In the following table I have gathered the density of states near the Fermi level and volume per atom of 8 crystals of three elements, which were obtained from PBE calculations carried out in VASP. The mean atomic mass is included for comparison, and it is obtained from the chemical formula rather than from the calculations.

\begin{tabular}{lrrr}
\hline
crystal & mean atomic mass (u) & DOS within 0.2 eV of the Fermi level (states/eV per atom) & volume per atom (Å³) \\
\hline
Al3AsN2 (P3m1) & 30.6 & 0.18 & 13.921 \\
MgCuSn (half-Heusler) & 68.9 & 0.35 & 20.324 \\
NbV3C4 (Cmmm) & 36.7 & 0.51 & 9.604 \\
PdPtTe2 (C2/m) & 139.2 & 0.52 & 23.731 \\
YPt2Sn2 (I4/mmm) & 143.3 & 0.52 & 22.853 \\
TiFeAs (P-62m) & 59.5 & 0.58 & 13.845 \\
ZrHfMn (Imma) & 108.2 & 0.96 & 18.471 \\
HfTaW (Imma) & 181.1 & 1.09 & 19.191 \\
\hline
\end{tabular}

The mean atomic mass and the density of states near the Fermi level appear to be linked, since a higher mean atomic mass generally comes with a higher density of states near the Fermi level in this set. An example that breaks the trend is YPt2Sn2, whose mean atomic mass of 143.3 u is higher than the 108.2 u of ZrHfMn, but whose density of states near the Fermi level of 0.52 states/eV per atom is lower than the 0.96 states/eV per atom of ZrHfMn. The two ends of the range of density of states near the Fermi level are HfTaW, with the highest density of states near the Fermi level of 1.09 states/eV per atom, and Al3AsN2, with the lowest density of states near the Fermi level of 0.18 states/eV per atom. Since PBE usually gives slightly larger volumes than measured, the densities obtained with it tend to be slightly too low.